We calculated the band gaps of 10 crystals of 5 elements with LDA, using PySCF 2.15.1, and the results are listed below. The geometries come from an earlier relaxation with PBE+D3(BJ). The mean atomic mass in the table is not a calculated result. It follows directly from the formula.

| crystal | structure | mean atomic mass (u) | band gap (eV) |
|---|---|---|---|
| Al3GaTe2SeS | P3m1 | 64.6 | 0.60 |
| Al2Ga2Te2SeS | P3m1 | 70.0 | 0.55 |
| AlGa3Te2SeS | P3m1 | 75.3 | 0.45 |
| AlGaIn2Se3S | P3m1 | 74.4 | 0.43 |
| ZrHfSn3Se5S5 | P3m1 | 78.7 | 0.28 |
| SiGe2SnSe4S4 | Pm | 61.3 | 0.00 |
| Nb2WSnSe4S4 | Pmm2 | 77.7 | 0.00 |
| TaWMo2Se3S5 | Pm | 79.5 | 0.00 |
| Al2B2AsPN2 | Pmm2 | 26.2 | 0.00 |
| Re2Mo2TeSe5S2 | P3m1 | 95.9 | 0.00 |

The mean band gap is 0.51 eV for the 4 crystals that contain gallium and 0.05 eV for all others. Sorting by band gap does not bring any clear order into mean atomic mass for this set.

Band gaps calculated with LDA are usually smaller than measured ones.